## Debye temperature, formation energy and minimum optical phonon frequency of crystals that contain tantalum

SevenNet calculations at the SevenNet-l3i5 level were carried out for 8 crystals that contain tantalum, and the resulting Debye temperature, formation energy and minimum optical phonon frequency are tabulated below.

```
crystal   structure  elastic Debye temperature (K)  formation energy (eV/atom)  min. optical phonon at Γ (cm⁻¹)
TaNb           Cmmm                          136.8                     −0.0057                              100
Ta3Nb          Cmmm                          138.6                      0.0016                               53
Ta3W3C2N         P3                          312.5                     −0.3381                               85
TaCoIr         Imma                          316.7                     −0.3909                              −49
TaNbO4         Cmmm                          438.1                     −2.5061                              102
YTaO4          Cmmm                          455.7                     −3.1278                             −133
Ta2NbP3       P-62m                          471.0                     −0.9780                              110
TaNb3N4      P2_1/m                          477.8                     −0.9433                               44
```

Among the crystals listed, TaNb3N4 has the highest Debye temperature, at 477.8 K, and TaNb the lowest, at 136.8 K. Where the formation energy is higher, the Debye temperature is, as a rule, lower. Against this trend, the Debye temperature of TaNb3N4 (477.8 K) is higher than that of TaNbO4 (438.1 K), even though the formation energy of TaNb3N4 (−0.9433 eV/atom) is higher than that of TaNbO4 (−2.5061 eV/atom).

The phonon frequencies are tabulated with imaginary values given a negative sign. Any such value is to be read as a sign that the structure cannot remain stable in this form.